### Lattice parameter a, maximum atomic spin moment and lattice parameter b computed for crystals of space group P2/m

For 7 crystals of space group P2/m, the table gives the lattice parameter a, maximum atomic spin moment and lattice parameter b as calculated in VASP at the LDA level.

| crystal | a (Å) | max. spin moment of an atom (μB) | b (Å) |
|---|---|---|---|
| Fe5Ni2Pt3 | 6.279 | 2.59 | 2.608 |
| Zn2Co4AgAu | 4.416 | 1.35 | 2.643 |
| Fe3Au5 | 4.724 | 2.73 | 2.825 |
| Mg4CdNiO6 | 5.195 | 1.49 | 3.000 |
| Fe3CoNi8 | 4.880 | 2.67 | 3.434 |
| Fe3CoPd8 | 5.319 | 3.07 | 3.750 |
| Fe3CoPt8 | 5.372 | 2.93 | 3.790 |

Of all entries, Fe3CoPd8 has the largest maximum atomic spin moment (3.07 μB) and Zn2Co4AgAu the smallest maximum atomic spin moment (1.35 μB). Compared pair by pair, the crystal whose lattice parameter b is larger usually has the larger maximum atomic spin moment too. Zn2Co4AgAu and Fe5Ni2Pt3 go against this tendency. Zn2Co4AgAu has the larger lattice parameter b (2.643 Å against 2.608 Å), yet its maximum atomic spin moment is smaller: 1.35 μB against 2.59 μB. Down the group, the maximum atomic spin moment changes direction along the way: Fe3CoNi8 2.67 μB, Fe3CoPd8 3.07 μB, Fe3CoPt8 2.93 μB. Fe5Ni2Pt3 and Zn2Co4AgAu have nearly the same lattice parameter b, 2.608 Å and 2.643 Å, but clearly different maximum atomic spin moments: 2.59 μB and 1.35 μB.